# Crystals of three elements: calculated mean nearest-neighbour distance and density

I calculated the mean nearest-neighbour distance and density of 17 crystals of three elements with r2SCAN in the unnamed plane-wave code and list the results in the table below. I list the mean atomic mass for reference. It follows from the chemical formula rather than from the calculations.

| crystal | structure | mean nearest-neighbour distance (Å) | mean atomic mass (u) | density (g/cm³) |
|---|---|---|---|---|
| In3Ag4Au | P-6m2 | 2.926 | 121.61 | 9.93 |
| ZrAlNi2 | Heusler | 2.634 | 58.90 | 6.95 |
| ZrVRu | P-62m | 2.594 | 81.08 | 8.05 |
| TaCoCu | Imma | 2.509 | 101.14 | 13.08 |
| Al5CoPd3 | Imm2 | 2.501 | 57.01 | 6.76 |
| Bi2SO2 | I4/mmm | 2.487 | 96.40 | 9.03 |
| Ga2InAs3 | P3m1 | 2.479 | 79.84 | 5.38 |
| Ga4B3Sb7 | R3m | 2.427 | 83.12 | 5.73 |
| Hf3CN2 | Cmmm | 2.272 | 95.92 | 13.40 |
| Ta3CN2 | R32 | 2.235 | 97.15 | 14.70 |
| Zr2Nb3N5 | R-3m | 2.232 | 53.12 | 7.86 |
| TaW2N3 | P-6m2 | 2.197 | 98.44 | 15.75 |
| ZnSnO2 | P-4m2 | 2.071 | 54.02 | 5.96 |
| Cu2SnO3 | Imm2 | 1.973 | 48.97 | 6.28 |
| CuCrO2 | C2/m | 1.875 | 36.88 | 5.66 |
| LuVO4 | I4_1/a | 1.820 | 48.32 | 7.09 |
| InBO3 | R-3c | 1.535 | 34.73 | 5.49 |

In terms of density, TaW2N3 (15.75 g/cm³) and Ga2InAs3 (5.38 g/cm³) mark the two ends of the set. A higher mean atomic mass mostly goes along with a higher density in this set. An exception is found for Ga2InAs3 and LuVO4: the mean atomic mass of Ga2InAs3 is higher (79.84 u against 48.32 u), yet its density is lower (5.38 g/cm³ against 7.09 g/cm³). Although the atoms of Ga2InAs3 are heavier, it is the less dense of the two, because they take up more room: 24.636 Å³ per atom against 11.311 Å³ for LuVO4. Since density is the mean atomic mass divided by the volume per atom, this larger volume fully accounts for the result. The mean density is 14.51 g/cm³ for the 3 crystals that contain tantalum and 7.40 g/cm³ for those that do not. For Bi2SO2 and Hf3CN2, the densities (9.03 g/cm³ and 13.40 g/cm³) differ clearly, although the mean atomic masses (96.40 u and 95.92 u) are nearly the same.